Listed here are the maximum shift of a host atom, outward shift of the neighbours and density of states near the Fermi level of 11 point defects in crystals that contain scandium. All values were obtained from PBE calculations run in VASP.

```
crystal     crystal structure                                                                  defect  max. shift of a host atom (Å)  mean outward shift of neighbours (Å)  DOS within 0.4 eV of the Fermi level (states/eV per atom)
ScRu2                P6_3/mmc                              Ru vacancy (site 2 of 2), cell of 35 atoms                           0.03                                 −0.03                                                       1.06
Sc4Al2CuIr               R-3m  Al vacancy, +0.5% biaxial strain in the (0001) plane, cell of 31 atoms                           0.24                                 −0.11                                                       0.65
ScV4N5                 P4/mmm                               N vacancy (3-fold site), cell of 29 atoms                           0.26                                  0.01                                                       0.63
ScTaMo4                 F-43m                                     Mo-on-Ta antisite, cell of 24 atoms                           0.01                                 −0.01                                                       0.59
Sc3GaC                  Pm-3m                                     Sc-on-Ga antisite, cell of 35 atoms                           0.10                                  0.07                                                       0.58
ScVSi2S2                 P4mm                      S vacancy (next to 4 Sc and 1 V), cell of 23 atoms                           0.12                                  0.05                                                       0.52
Sc3AlC                  Pm-3m                                      C-on-Al antisite, cell of 40 atoms                           0.12                                  0.00                                                       0.34
ScVB4                    Pmmm                               B vacancy (site 2 of 2), cell of 23 atoms                           0.18                                  0.12                                                       0.33
LaScH4                   R-3m                                            La vacancy, cell of 23 atoms                           0.26                                  0.11                                                       0.31
Sc3TiN4                 Pm-3m                                     Sc-on-Ti antisite, cell of 32 atoms                           0.06                                  0.06                                                       0.16
ScN                 rock salt                                             N vacancy, cell of 31 atoms                           0.07                                  0.07                                                       0.14
```

Of all entries, the Ru vacancy in ScRu2 has the highest density of states near the Fermi level, at 1.06 states/eV per atom, while the N vacancy in ScN has the lowest density of states near the Fermi level, at 0.14 states/eV per atom. Outward shift of the neighbours and density of states near the Fermi level run roughly against each other: the crystals with a larger outward shift of the neighbours mostly have a lower density of states near the Fermi level. Exceptions exist, such as the B vacancy in ScVB4 compared with the N vacancy in ScN. The outward shift of the neighbours of the B vacancy in ScVB4 (0.12 Å) is larger than that of the N vacancy in ScN (0.07 Å), but its density of states near the Fermi level (0.33 states/eV per atom) is higher than 0.14 states/eV per atom. The 3 crystals that contain nitrogen have a mean density of states near the Fermi level of 0.31 states/eV per atom. For the remaining crystals it is 0.55 states/eV per atom.